Computed distance to the site's neighbours and change in volume per atom of some sulfur-doped crystals

The table below lists the distance to the site's neighbours and change in volume per atom of 10 sulfur-doped crystals, as calculated with PET-OMAD-S in UPET.

| crystal | crystal structure | defect | mean distance to neighbours (Å) | change in volume (%) |
|---|---|---|---|---|
| TiSe | NiAs type | S-doped, cell of 36 atoms | 2.4728 | -0.660 |
| TlMo6Se8 | R-3 | S-doped, cell of 30 atoms | 2.3706 | -0.572 |
| HgSe | zinc blende | S-doped, cell of 54 atoms | 2.5601 | -0.481 |
| Ga7SbAs3P3 | Imm2 | S-doped, cell of 28 atoms | 2.4553 | -0.358 |
| GaAlP2 | P-4m2 | S-doped, cell of 32 atoms | 2.4329 | -0.067 |
| Ga3As2P | Imm2 | S-doped, cell of 30 atoms | 2.4526 | 0.291 |
| Hf2Ti3N5 | I4/mmm | S-doped, cell of 50 atoms | 2.3845 | 1.974 |
| AgO | P4_2/mmc | S-doped, cell of 32 atoms | 2.3235 | 2.519 |
| WMoN2 | P3m1 | S-doped, cell of 32 atoms | 2.3401 | 2.677 |
| ZnO | zinc blende | S-doped, cell of 32 atoms | 2.2460 | 3.069 |

On the whole, the distance to the site's neighbours is smaller where the change in volume per atom is larger, though the tendency is not without exceptions. Compare S-doped Ga3As2P with S-doped TlMo6Se8. The change in volume per atom of S-doped Ga3As2P is 0.291 %, that of S-doped TlMo6Se8 -0.572 %, and yet the distance to the site's neighbours of S-doped Ga3As2P (2.4526 Å) is larger than that of S-doped TlMo6Se8 (2.3706 Å). Dividing the table into the 3 crystals that contain selenium and those that do not gives mean distance to the site's neighbours values of 2.4678 Å and 2.3764 Å respectively.